## Point defects in crystals that contain platinum: calculated density of states near the Fermi level and maximum atomic spin moment

Below are calculated values of the density of states near the Fermi level and maximum atomic spin moment for 12 point defects in crystals that contain platinum. The method is r2SCAN+rVV10, and the program is the unnamed code. Before these calculations, the structures were relaxed with r2SCAN.

```
crystal     crystal structure                                       defect  DOS within 0.4 eV of the Fermi level (states/eV per atom)  max. spin moment of an atom (μB)
MnPt5P                 P4/mmm                   Au-doped, cell of 28 atoms                                                      0.359                               4.3
MnPt8                  I4/mmm                   Co-doped, cell of 27 atoms                                                      0.956                               4.1
MnNi4Pd2Pt               P4mm                   Ir-doped, cell of 32 atoms                                                      0.907                               3.8
Pt2WMo                   Pmm2                   Mn-doped, cell of 32 atoms                                                      0.568                               3.8
Ni3Pt              Cu3Au type                   Fe-doped, cell of 32 atoms                                                      1.065                               3.3
Fe2NiPt                  Cmmm                 Pt vacancy, cell of 31 atoms                                                      0.651                               3.1
Fe7Pt                   Im-3m  Fe vacancy (next to 8 Fe), cell of 31 atoms                                                      0.512                               3.1
CoPt                   P4/mmm                   Al-doped, cell of 32 atoms                                                      0.744                               2.2
Ag3Pt              Cu3Au type                   Co-doped, cell of 32 atoms                                                      0.283                               2.0
NbCo4Pt                 F-43m          Pt-on-Co antisite, cell of 24 atoms                                                      0.946                               1.9
NiPt3              Cu3Au type                   Ru-doped, cell of 32 atoms                                                      1.139                               1.6
Ni4PdPt2                  R3m                                     6.25% Al                                                      0.812                               1.1
```

- For these crystals, the maximum atomic spin moment and the density of states near the Fermi level appear unrelated.
- At the top of the range in density of states near the Fermi level stands Ru-doped NiPt3, with 1.139 states/eV per atom. At the bottom stands Co-doped Ag3Pt, with 0.283 states/eV per atom.
- The 5 crystals that contain nickel have a mean density of states near the Fermi level of 0.915 states/eV per atom. For the others, the mean is 0.624 states/eV per atom.